### Computed values for crystals of space group P-4m2: heat capacity at 300 K and maximum zone-centre phonon frequency without LO shift

With PBEsol in VASP, the heat capacity at 300 K and maximum zone-centre phonon frequency without LO shift were calculated for 11 crystals of space group P-4m2. The results are listed in the table.

```
crystal     isobaric heat capacity at 300 K (J/(K·mol of atoms))  max. phonon at Γ, no LO shift (cm⁻¹)
Ga2AsN                                                        22                                453.86
MgCd3Te4                                                      24                                265.03
Si7Ge                                                         20                                498.75
AlGa3P4                                                       22                                451.19
AlGa2InAs4                                                    23                                364.90
MgCdTe2                                                       24                                255.46
Ga3AlAs4                                                      23                                375.78
AlGa3Sb4                                                      24                                329.20
Ge3Sn                                                         24                                254.60
Si3Sn                                                         21                                454.03
Si7C                                                          19                                568.22
```

When the crystals are compared, a higher heat capacity at 300 K is usually matched by a lower maximum zone-centre phonon frequency without LO shift.